Each row is one of 10 single layers. The columns give the electron affinity, band gap and ionisation energy. These were calculated in VASP with optB86b-vdW. The crystal structures were relaxed beforehand with a different method, rev-vdW-DF2.

| crystal | electron affinity (eV) | band gap (eV) | ionisation energy (eV) |
|---|---|---|---|
| GeSe | 3.48 | 1.1 | 4.61 |
| Ge2SeS | 3.39 | 1.4 | 4.78 |
| GeSnSb4Te8 | 4.35 | 0.6 | 4.90 |
| WTeSe | 3.81 | 1.2 | 4.99 |
| MoTe2 | 3.95 | 1.1 | 5.06 |
| GeS | 3.47 | 1.6 | 5.06 |
| MoTeSe | 4.03 | 1.2 | 5.19 |
| ZrSe2 | 5.27 | 0.4 | 5.72 |
| BN | 1.73 | 4.2 | 5.94 |
| PtSeS | 4.60 | 1.4 | 6.05 |

Crystals with a larger band gap mostly have a smaller electron affinity. PtSeS is an exception. Its band gap is larger than that of GeSe (1.4 eV against 1.1 eV). But its electron affinity is larger: 4.60 eV against 3.48 eV.